### Debye temperature, mean nearest-neighbour distance and shear modulus, computed for crystals of four elements

The table below lists Debye temperature, mean nearest-neighbour distance and shear modulus for 10 crystals of four elements, all calculated with MACE-MPA-0 in MACE.

| crystal | structure | elastic Debye temperature (K) | mean nearest-neighbour distance (Å) | shear modulus (GPa) |
|---|---|---|---|---|
| ZrHfTi2N4 | Cccm | 606 | 2.181 | 132 |
| HfCr5CN5 | P3m1 | 620 | 2.059 | 121 |
| Mn2GaCo4Si | R-3m | 521 | 2.407 | 101 |
| HfGeSn2O8 | Immm | 512 | 1.991 | 89 |
| Sr2LaTaN4 | C2/m | 432 | 2.311 | 78 |
| K2TaVO6 | Amm2 | 429 | 2.014 | 48 |
| Zr6AlGaCo | P-6 | 325 | 2.763 | 45 |
| Ca4ZrHf3S12 | Pm | 289 | 2.578 | 26 |
| TiGe2SnO6 | R3m | 304 | 1.957 | 23 |
| Mg4TeSe2S | P3m1 | 249 | 2.593 | 16 |

In this set the Debye temperature is highest for HfCr5CN5 (620 K) and lowest for Mg4TeSe2S (249 K). Crystals with a higher Debye temperature tend to have a higher shear modulus as well. Against the trend, HfCr5CN5 combines a higher Debye temperature than ZrHfTi2N4 (620 K versus 606 K) with a lower shear modulus (121 GPa versus 132 GPa). The 3 crystals that contain nitrogen have a mean Debye temperature of 553 K. The others average 376 K.